**Calculated density and volume per atom of crystals of space group P-3m1**

We report the density and volume per atom of 15 crystals of space group P-3m1, calculated at the SevenNet-0 level with SevenNet 0.13.0. Mean atomic masses follow directly from the chemical formulae and were not computed.

```
crystal    mean atomic mass (u)  density (g/cm³)  volume per atom (Å³)
TiSiO4                    23.32              1.9                  20.6
BaMg2N2                   42.79              4.4                  16.1
Ba2MgF6                   45.88              4.4                  17.3
BaMg2P2                   49.58              3.2                  25.7
Sr2ZrTiS6                 50.67              3.5                  24.3
BaMg2As2                  67.16              4.0                  27.7
HfTa2O6                   70.71             11.1                  10.6
V2Tl4O7                   79.34              6.6                  19.9
BaMg2Sb2                  85.89              4.3                  33.2
Hf3CN2                    95.92             13.3                  12.0
HfTa2C3                   96.07             13.7                  11.6
HfTa2N3                   97.07             14.5                  11.1
TaWN2                     98.20             15.5                  10.5
Ga3Pt2                   119.87             11.7                  17.0
TiTa2                    136.59             12.6                  17.9
```

The largest volume per atom in the table belongs to BaMg2Sb2 (33.2 Å³), the smallest to TaWN2 (10.5 Å³). Crystals with a higher density tend to have a smaller volume per atom. Compared with TiSiO4, BaMg2Sb2 has a higher density (4.3 g/cm³ versus 1.9 g/cm³) and yet a larger volume per atom (33.2 Å³ versus 20.6 Å³). The higher density of BaMg2Sb2 compared with TiSiO4, despite more volume per atom, follows from its heavier atoms: the mean atomic mass is 85.89 u against 23.32 u. Density is mean atomic mass divided by volume per atom.